This table collects calculated volume per atom and maximum zone-centre phonon frequency without LO shift for 7 crystals of space group Pmm2 that contain arsenic, obtained with PBEsol as implemented in SIESTA.

```
crystal,volume per atom (Å³),"max. phonon at Γ, no LO shift (cm⁻¹)"
InBAsP,19.01,604.62
NbCd2SbAs4,27.65,298.58
TaZn2SbAs4,24.86,270.15
GaInBiAs,30.42,212.48
AlGaSbAs,26.21,346.63
VCd2SbAs4,26.39,351.84
InBSbAs,22.97,618.85
```

Of all entries, GaInBiAs has the largest volume per atom (30.42 Å³) and InBAsP the smallest (19.01 Å³). Across the table, maximum zone-centre phonon frequency without LO shift and volume per atom tend to move in opposite directions: where the maximum zone-centre phonon frequency without LO shift is higher, the volume per atom is mostly smaller. One case against the tendency: VCd2SbAs4, with a higher maximum zone-centre phonon frequency without LO shift than TaZn2SbAs4 (351.84 cm⁻¹ against 270.15 cm⁻¹), has a volume per atom of 26.39 Å³, which is larger than the 24.86 Å³ of TaZn2SbAs4.